For 10 crystals of space group P-6, the lattice parameter c, mean nearest-neighbour distance and density were computed with SIESTA using PW91. The values are collected in the table below.

```
crystal       c (Å)  mean nearest-neighbour distance (Å)  density (g/cm³)
TiMoN2       5.6272                               2.0271             6.70
TaCrN2       5.5773                               2.0450            10.43
TaVN2        5.5891                               2.0475            10.30
HfMoN2       5.8497                               2.1016            10.68
ZrMoN2       5.8740                               2.1095             7.49
HfMoCN       5.8964                               2.1111            10.32
Sr6AlInN6    5.4172                               2.2598             4.40
Ti3Ni3Si2Ge  3.6893                               2.4414             6.09
Ba2CuS3      4.6734                               2.5112             3.41
Ba2CuSe3     4.8704                               2.6434             3.96
```

No crystal in the table exceeds HfMoCN in lattice parameter c (5.8964 Å), and none falls below Ti3Ni3Si2Ge (3.6893 Å). Broadly speaking, lattice parameter c and density move together: the crystals whose lattice parameter c is larger mostly show a higher density. The tendency is not without exceptions. Thus ZrMoN2 has a larger lattice parameter c than TaCrN2 (5.8740 Å against 5.5773 Å), yet its density is lower: 7.49 g/cm³ compared with 10.43 g/cm³. The series TiMoN2 5.6272 Å, ZrMoN2 5.8740 Å, HfMoN2 5.8497 Å descends one group of the periodic table, yet the lattice parameter c neither rises nor falls steadily along it.

Slightly too large volumes, and therefore slightly too low densities, are usual for PW91.